### Memo on mean nearest-neighbour distance and electron affinity of films with (001) faces

I ran PBEsol calculations in VASP for 18 films with (001) faces and collected their mean nearest-neighbour distance and electron affinity in the table below.

| crystal | crystal structure | film | mean nearest-neighbour distance (Å) | electron affinity (eV) |
|---|---|---|---|---|
| BaSe(001) | rock salt | 13.1 Å | 3.230 | 2.499 |
| CaI2(001) | Pnnm | 13.7 Å | 3.025 | 2.513 |
| Pb3Te2Se(001) | Immm | 13.4 Å | 3.010 | 4.282 |
| CsAgCl2(001) | – | 11 Å, Ag at the surface | 2.739 | 2.739 |
| BaCeO3(001) | Pnma | 9.3 Å | 2.260 | 3.127 |
| OsS2(001) | Pa-3 | 11.2 Å | 2.254 | 4.589 |
| AgP2(001) | P2_1/c | 7.1 Å | 2.244 | 5.090 |
| AlSiP3(001) | Pnma | 9.1 Å | 2.240 | 4.915 |
| YScInN3(001) | – | 10 Å, Y at the surface | 2.207 | 2.360 |
| Ba2ZnO3(001) | C2/c | 6.2 Å | 2.133 | 1.882 |
| BaLa2ZrO6(001) | P2_1/c | 9.0 Å | 2.131 | 1.750 |
| HfO2(001) | I4_1/amd | 10.5 Å | 2.049 | 2.389 |
| MgTi2O5(001) | Cmcm | 15.0 Å | 1.857 | 3.898 |
| SiGeO4(001) | P-42_1m | 16.8 Å | 1.797 | 5.333 |
| MnO2(001) | rutile | 5.7 Å | 1.773 | 5.624 |
| SiGeN2O(001) | P2_1 | 14.4 Å | 1.700 | 3.775 |
| NaClO4(001) | Cmcm | 10.7 Å | 1.608 | 2.076 |
| BeO(001) | P4_2/mnm | 5.4 Å | 1.559 | 1.742 |

I find the largest electron affinity for MnO2(001), 5.624 eV, and the smallest electron affinity for BeO(001), 1.742 eV. There is no consistent pattern linking mean nearest-neighbour distance to electron affinity among these entries. With values of 2.260 Å and 2.244 Å, BaCeO3(001) and AgP2(001) are almost equal in mean nearest-neighbour distance, yet their electron affinity differs clearly: 3.127 eV against 5.090 eV.